# Table of calculated band gap, Young's modulus and elastic constant C13 for crystals of space group P6_3mc that contain oxygen

The band gap, Young's modulus and elastic constant C13 reported here for 7 crystals of space group P6_3mc that contain oxygen are calculated values. They were obtained with VASP 6.6.1, using PBEsol. Unlike the other columns, the mean atomic mass is not obtained from the calculations but from the formula of each crystal.

```
crystal	mean atomic mass (u)	band gap (eV)	Young's modulus (GPa)	C13 (GPa)
CaAlBiO	73.01	0.7	74	26
CaAlSbO	51.20	1.3	83	30
Sc2SeSO	43.39	0.3	119	43
AlInCO	42.45	0.3	226	88
CaAlAsO	39.50	2.0	107	41
AlGaCO	31.18	0.7	236	78
CaAlPO	28.51	2.2	119	50
```

With 88 GPa, AlInCO has the highest elastic constant C13 of all crystals in the table, whereas the elastic constant C13 of CaAlBiO is lowest, at 26 GPa. The Young's moduli and elastic constants C13 in the table are broadly correlated: crystals with a higher Young's modulus mostly show a higher elastic constant C13. This trend is not followed by AlGaCO and AlInCO. For AlGaCO, the Young's modulus is 236 GPa and the elastic constant C13 is 78 GPa, while for AlInCO they are 226 GPa and 88 GPa. Thus the Young's modulus of AlGaCO is higher, but its elastic constant C13 is lower.